**Calculated minimum direct gaps: crystals of four elements**

The table below collects the minimum direct gaps for 12 crystals of four elements, computed with mBJ in VASP 6.6.1. One thing to keep in mind is that the structures were relaxed beforehand with a different method, r2SCAN. Mean atomic mass is different: there is no calculation behind it, just the chemical formula.

```
crystal     structure  minimum direct gap (eV)  mean atomic mass (u)
LuYAl2O6        I-42m                    5.306                 41.38
LaYAl2O6        P-3m1                    5.148                 37.78
Mg2TiSiO6          R3                    4.644                 22.06
LaMgAlO4         I4mm                    4.245                 36.31
Sr2TiSnO6        Pmm2                    3.707                 43.78
CaSn2PbO6       Fm-3m                    3.042                 58.07
SrTi2PbO6        Pmm2                    2.929                 48.65
Sr2TaAlO6      P4/mmm                    2.890                 47.92
YScIn4N6           Cm                    2.480                 56.43
YSc4In3N8          Pm                    1.923                 45.33
BiSbSeO2         Cmmm                    1.412                 88.34
SnPb2Te2Se       Imm2                    0.612                144.55
```

Most of the time, the crystal with the larger minimum direct gap is the one with the lower mean atomic mass. Not every pair fits. With 3.042 eV, CaSn2PbO6 has a larger minimum direct gap than YSc4In3N8 (1.923 eV), and still its mean atomic mass of 58.07 u is higher than that of YSc4In3N8, 45.33 u. If we look down the minimum direct gap column, LuYAl2O6 has the largest minimum direct gap, 5.306 eV, while SnPb2Te2Se has the smallest minimum direct gap, 0.612 eV.